## Density of states near the Fermi level, mean nearest-neighbour distance and lattice parameter b for a set of crystals of space group Pm that contain sulfur

This table lists 17 crystals of space group Pm that contain sulfur with their density of states near the Fermi level, mean nearest-neighbour distance and lattice parameter b. All values were calculated with rev-vdW-DF2 in VASP.

| crystal | DOS within 0.2 eV of the Fermi level (states/eV per atom) | mean nearest-neighbour distance (Å) | b (Å) |
|---|---|---|---|
| CuGeSeS | 0.429 | 2.3924 | 3.783 |
| ReMoS4 | 0.490 | 2.3956 | 3.133 |
| TaMoS4 | 0.447 | 2.4310 | 3.253 |
| TaSnSeS3 | 0.385 | 2.4973 | 3.596 |
| HfTiSe2S2 | 0.127 | 2.5003 | 3.572 |
| ZrTeS2 | 0.172 | 2.5353 | 3.687 |
| ZrTaSe2S2 | 0.370 | 2.5372 | 3.537 |
| TaSnSe2S2 | 0.389 | 2.5381 | 3.615 |
| TiSnSe3S | 0.291 | 2.5381 | 3.614 |
| PdPtTe2S2 | 0.369 | 2.5427 | 3.848 |
| HfPtTe2S2 | 0.188 | 2.5524 | 3.761 |
| Pt2Te2SeS | 0.321 | 2.5683 | 3.897 |
| MnGeSeS | 0.240 | 2.5699 | 3.824 |
| Hf2TeSeS2 | 0.130 | 2.6175 | 3.715 |
| Hf2TeSe2S | 0.118 | 2.6379 | 3.751 |
| CdSnSeS | 0.087 | 2.7348 | 4.113 |
| Cd2Sn2Se3S | 0.116 | 2.8138 | 4.129 |

A higher density of states near the Fermi level usually comes with a smaller mean nearest-neighbour distance in this table, with some exceptions. One exception is Pt2Te2SeS: its density of states near the Fermi level is higher than that of HfTiSe2S2 (0.321 states/eV per atom against 0.127 states/eV per atom), yet its mean nearest-neighbour distance is larger, at 2.5683 Å against 2.5003 Å. With a density of states near the Fermi level of 0.369 states/eV per atom against 0.172 states/eV per atom for ZrTeS2, PdPtTe2S2 has the higher density of states near the Fermi level of the two. Here too the tendency fails, since the mean nearest-neighbour distance of PdPtTe2S2 (2.5427 Å) is larger than that of ZrTeS2 (2.5353 Å). A mean density of states near the Fermi level of 0.141 states/eV per atom is found for the 4 crystals that contain hafnium, and one of 0.316 states/eV per atom for all others.